Below are 13 point defects in crystals that contain silicon with their defect formation energy, outward shift of the neighbours and maximum shift of a host atom. All values come from PBE calculations run in GPAW.

| crystal | crystal structure | defect | defect formation energy (eV) | mean outward shift of neighbours (Å) | max. shift of a host atom (Å) |
|---|---|---|---|---|---|
| Si2GeSn | P-4m2 | Si-on-Ge antisite, cell of 32 atoms | 0.0 | -0.05 | 0.05 |
| Si3Ge5 | P3m1 | Si vacancy (site 2 of 3), cell of 31 atoms | 2.1 | -0.12 | 0.51 |
| Ti7NiSi8 | Cm | Si vacancy (site 6 of 6), cell of 31 atoms | 2.1 | -0.02 | 0.28 |
| SiGe3 | P3m1 | Si vacancy (site 2 of 2), cell of 31 atoms | 2.2 | -0.11 | 0.50 |
| Si5Ge6Sn | P3m1 | Ge vacancy (site 4 of 6), cell of 35 atoms | 2.6 | -0.62 | 2.09 |
| SiGe4 | C2/m | Ge vacancy (site 1 of 4), cell of 29 atoms | 2.6 | -0.30 | 0.37 |
| Si3Ge3N8 | P-6 | N vacancy (next to 3 Ge), cell of 27 atoms | 2.6 | -0.11 | 0.11 |
| Si3Sn | R3 | Sn vacancy (site 3 of 3), cell of 23 atoms | 2.9 | -0.60 | 1.98 |
| Si5Ge7 | Cm | Ge vacancy (site 7 of 7), cell of 35 atoms | 3.3 | -0.25 | 0.39 |
| SiGe | Cm | Ge vacancy (site 5 of 6), cell of 35 atoms | 3.4 | -0.27 | 0.41 |
| Si9Ge5 | C2 | Ge vacancy (site 1 of 3), cell of 27 atoms | 3.5 | -0.38 | 0.61 |
| SiC | zinc blende | Si vacancy, cell of 53 atoms | 7.3 | 0.19 | 0.19 |
| Si5GeN8 | Pm | Si vacancy (site 5 of 5), cell of 27 atoms | 11.1 | 0.09 | 0.16 |

There is a general tendency for the maximum shift of a host atom to be smaller in crystals where the outward shift of the neighbours is larger. The Si vacancy in Si3Ge5 goes against this tendency. Its outward shift of the neighbours is larger than that of the Ge vacancy in SiGe4 (-0.12 Å against -0.30 Å), yet its maximum shift of a host atom is larger (0.51 Å against 0.37 Å).

Of all entries, the Ge vacancy in Si5Ge6Sn reaches the largest maximum shift of a host atom with 2.09 Å, while the Si-on-Ge antisite in Si2GeSn stays at 0.05 Å, the smallest value listed. The 3 crystals that contain tin have a mean maximum shift of a host atom of 1.37 Å, the others one of 0.35 Å. The pure elements serve as the reservoir for added or removed atoms, and all defects are neutral.